For 10 crystals of space group I-4m2 that contain boron we calculated the formation energy and density of states near the Fermi level with PBEsol in VASP 6.6.1, and the results are in the table below. Keep in mind that the mean atomic mass is worked out from the formula alone.

| crystal | mean atomic mass (u) | formation energy (eV/atom) | DOS within 0.2 eV of the Fermi level (states/eV per atom) |
|---|---|---|---|
| ErCoCuB2 | 62.3 | -0.27 | 2.164 |
| FePdB2 | 46.0 | -0.22 | 0.627 |
| VCoB2 | 32.9 | -0.66 | 0.497 |
| FeNiB2 | 34.0 | -0.38 | 0.605 |
| FePtB2 | 68.1 | -0.15 | 0.621 |
| CoRuB2 | 45.4 | -0.31 | 0.505 |
| HfCoB2 | 64.8 | -0.51 | 0.700 |
| MnMoB2 | 43.1 | -0.55 | 0.350 |
| In2BSb3 | 101.0 | 0.29 | 0.143 |
| Mo2BC | 53.7 | 0.03 | 0.453 |

On the whole, the formation energy and the mean atomic mass go up together: a higher formation energy tends to come with a higher mean atomic mass. FePdB2 and HfCoB2 do not follow this. The formation energy of FePdB2 is higher (-0.22 eV/atom versus -0.51 eV/atom), but its mean atomic mass of 46.0 u is lower than the 64.8 u of HfCoB2.